# Table of effective electron mass and band gap for crystals that contain lead

This table gives the effective electron mass and band gap for 14 crystals that contain lead. The values come from calculations with LDA, done in CP2K. The geometry of each crystal was relaxed beforehand, using PBEsol. The column with the mean atomic mass is not a computed result. It is derived from the formula.

```
crystal      structure  electron mass (mₑ)  band gap (eV)  mean atomic mass (u)
TiSnPb2O6          R3m                0.80           2.49                 67.70
Mg2Zn3PbTe6       P3m1                0.74           0.87                101.46
Cd4Pb4SeS7          Cm                0.70           1.18                 98.86
TiSnPb2O6         Pmm2                0.57           1.92                 67.70
MgGe2PbN4           Cm                0.55           0.99                 54.10
Si9GePb2C12       P3m1                0.54           1.80                 36.83
Pb2OF2        P4_2/nmc                0.51           2.73                 93.68
ZrTiPb2O6         Amm2                0.29           2.09                 64.95
Ge2PbTe2Se          P1                0.28           0.56                114.44
TiSnPb2O6        Fm-3m                0.27           2.44                 67.70
Pb3SeS2           P31m                0.24           0.99                127.45
ZnHgPb2S4           Cm                0.20           0.56                101.08
Pb5Te2S3          R-3m                0.11           0.34                138.74
Ge2Pb3Te5         R-3m                0.10           0.46                140.49
```

The band gap is largest for Pb2OF2, with 2.73 eV. It is smallest for Pb5Te2S3, with 0.34 eV. In most cases, a larger band gap goes with a lower mean atomic mass. Compare Pb2OF2 with MgGe2PbN4. The band gap is larger for Pb2OF2 (2.73 eV) than for MgGe2PbN4 (0.99 eV). Still, the mean atomic mass of Pb2OF2 is higher, at 93.68 u against 54.10 u. Likewise, TiSnPb2O6 (R3m) has a larger band gap than Si9GePb2C12 (2.49 eV and 1.80 eV). Its mean atomic mass does not follow. It is higher, with 67.70 u for TiSnPb2O6 (R3m) and 36.83 u for Si9GePb2C12. The 5 crystals that contain oxygen have a mean band gap of 2.33 eV. For the others, the mean is 0.86 eV.

Band gaps calculated with LDA are usually smaller than measured ones.